**Table: longitudinal speed of sound, density of states near the Fermi level, Debye temperature and elastic constant C12 for crystals of space group Fm-3m**

Below are 6 crystals of space group Fm-3m with their longitudinal speed of sound, density of states near the Fermi level, Debye temperature and elastic constant C12. The values were calculated with PBE, using VASP.

| crystal | longitudinal speed of sound (km/s) | DOS within 0.2 eV of the Fermi level (states/eV per atom) | elastic Debye temperature (K) | C12 (GPa) |
|---|---|---|---|---|
| BaNb2PbO6 | 5.825 | 0.333 | 398.09 | 106.12 |
| Li3In | 3.807 | 0.403 | 274.10 | 21.06 |
| K2WCl6 | 2.558 | 1.218 | 150.70 | 9.92 |
| Cs2TaCl6 | 1.997 | 1.010 | 112.61 | 6.51 |
| Tl2WCl6 | 1.993 | 1.209 | 111.28 | 11.18 |
| Rb2WBr6 | 1.901 | 1.265 | 104.77 | 7.75 |

Crystals with a higher Debye temperature mostly have a lower density of states near the Fermi level, though not without exceptions. Not every pair follows the tendency. K2WCl6 has a higher Debye temperature than Cs2TaCl6 (150.70 K against 112.61 K), yet its density of states near the Fermi level of 1.218 states/eV per atom is higher than the 1.010 states/eV per atom of Cs2TaCl6. Of the crystals in the table, Rb2WBr6 has the highest density of states near the Fermi level, 1.265 states/eV per atom, and BaNb2PbO6 the lowest density of states near the Fermi level, 0.333 states/eV per atom.